# Calculated Poisson's ratio, elastic constant C44, shear modulus and elastic constant C33 of crystals that contain carbon

The table below lists the Poisson's ratio, elastic constant C44, shear modulus and elastic constant C33 of 10 crystals that contain carbon, calculated with MACE-MPA-0 in MACE.

| crystal | structure | Poisson's ratio | C44 (GPa) | shear modulus (GPa) | C33 (GPa) |
|---|---|---|---|---|---|
| LiGaC | P6_3/mmc | 0.372 | 12 | 21.4 | 65.19 |
| Nb5SiC6 | P31m | 0.369 | 76 | 65.5 | 420.66 |
| TaV2CN2 | P3m1 | 0.366 | 36 | 81.3 | 520.42 |
| Ta2Nb2SiC3 | R3m | 0.323 | 79 | 95.2 | 307.39 |
| Hf3Ta3Al2C4 | P3m1 | 0.241 | 112 | 118.3 | 288.59 |
| MnBC | P-6m2 | 0.282 | 58 | 119.8 | 419.05 |
| Zr3CN2 | P-3m1 | 0.242 | 175 | 161.5 | 454.07 |
| HfTi2CN2 | I4/mmm | 0.226 | 155 | 181.4 | 578.13 |
| ZrHfC2 | P4/mmm | 0.216 | 196 | 195.9 | 544.08 |
| Ta2NbC3 | P-3m1 | 0.266 | 233 | 204.0 | 597.87 |

Of the crystals in the table, Ta2NbC3 has the highest elastic constant C33 (597.87 GPa) and LiGaC the lowest (65.19 GPa). On the whole, the elastic constant C33 is higher where the shear modulus is higher.

Compared with Nb5SiC6, Hf3Ta3Al2C4 has the higher shear modulus (118.3 GPa against 65.5 GPa) and nevertheless the lower elastic constant C33 (288.59 GPa against 420.66 GPa), contrary to the tendency. The mean elastic constant C33 is 517.54 GPa for the 3 crystals that contain nitrogen and 377.55 GPa for those that do not.